Listed here are 16 crystals that contain calcium together with their Debye temperature, minimum optical phonon frequency, maximum zone-centre phonon frequency without LO shift and elastic constant C12, which were computed with SevenNet-l3i5 using SevenNet.

\begin{tabular}{lrrrrr}
\hline
crystal & structure & elastic Debye temperature (K) & min. optical phonon at Γ (cm⁻¹) & max. phonon at Γ, no LO shift (cm⁻¹) & C12 (GPa) \\
\hline
Ca2TiNbO6 & P4/mmm & 598 & -93 & 638 & 159.34 \\
Ca3MnO4 & P4/mmm & 587 & 79 & 489 & 70.02 \\
CaGaO & P4/nmm & 344 & 71 & 447 & 53.95 \\
CaLaAlO4 & I4mm & 543 & 122 & 677 & 95.53 \\
Na3CaBiSe4 & P-43m & 143 & 45 & 231 & 20.75 \\
Na3CaLaSe4 & P-43m & 188 & 52 & 233 & 29.91 \\
SrCa2As2 & P-3m1 & 243 & 88 & 197 & 33.23 \\
Ca5Te4O & I4/mmm & 228 & -192 & 442 & 28.61 \\
CaZrNi2Sb2 & R3m & 277 & 85 & 222 & 67.06 \\
CaLiAlCu & F-43m & 296 & 117 & 323 & 42.22 \\
Ca3In2 & P4/mbm & 192 & 52 & 157 & 21.85 \\
CaTaNO2 & P4/mmm & 563 & -223 & 620 & 93.74 \\
CaLiAlAu & F-43m & 187 & 90 & 305 & 43.83 \\
CaHfO2F2 & R3m & 433 & 126 & 656 & 105.01 \\
CaSc2SnO6 & R-3 & 546 & 142 & 649 & 93.71 \\
Ca3Ag2 & P4/mbm & 195 & 58 & 172 & 25.15 \\
\hline
\end{tabular}

There is a general tendency for the Debye temperature to be higher in crystals whose elastic constant C12 is higher. The tendency does not hold for every pair. CaLiAlAu has the higher elastic constant C12 (43.83 GPa against 28.61 GPa for Ca5Te4O), yet its Debye temperature of 187 K is lower than that of Ca5Te4O, at 228 K.

Of all the crystals in the table, Ca2TiNbO6 shows the highest Debye temperature (598 K) and Na3CaBiSe4 the lowest (143 K). A mean Debye temperature of 480 K is found for the 8 crystals that contain oxygen, against 215 K for all other entries. Any phonon frequency below zero in this table is an imaginary one, and it follows that the structure in question is not stable in its present form.